**Elastic constant C11, elastic constant C12 and shear modulus of crystals that contain bismuth**

Listed below are 10 crystals that contain bismuth together with their elastic constant C11, elastic constant C12 and shear modulus. These values were obtained from calculations with PET-MAD-S 1.6 performed in UPET 0.3.1.

| crystal | structure | C11 (GPa) | C12 (GPa) | shear modulus (GPa) |
|---|---|---|---|---|
| Li2NbBiO6 | R3 | 219.41 | 56.00 | 83.19 |
| Zr3Mo3Bi2 | R32 | 244.00 | 98.37 | 71.59 |
| NbBi | I4_1md | 199.50 | 115.24 | 63.37 |
| Al4Bi2SbP | I-42m | 80.09 | 39.49 | 30.30 |
| Al8Bi4As3P | R3m | 93.82 | 32.97 | 29.63 |
| Cs2CuBiF6 | P4/mmm | 116.43 | 30.82 | 20.70 |
| AlIn2Bi3 | P3m1 | 69.39 | 25.24 | 20.05 |
| InBi | zinc blende | 47.66 | 26.80 | 16.63 |
| CuPd2Bi | P-6m2 | 114.06 | 107.51 | 14.61 |
| LiBiCl6 | R-3 | 26.16 | 5.80 | 10.25 |

The shear modulus was highest for Li2NbBiO6, at 83.19 GPa, and lowest for LiBiCl6, at 10.25 GPa. On the whole, the elastic constant C11 increased with the shear modulus, so that crystals with a higher shear modulus mostly had a higher elastic constant C11. An exception to this tendency was Al4Bi2SbP: its shear modulus was higher than that of Cs2CuBiF6 (30.30 GPa against 20.70 GPa), yet its elastic constant C11 was lower (80.09 GPa against 116.43 GPa). The tendency was also broken by AlIn2Bi3, whose shear modulus of 20.05 GPa was higher than the 14.61 GPa of CuPd2Bi, even though its elastic constant C11 was lower, at 69.39 GPa compared with 114.06 GPa for CuPd2Bi.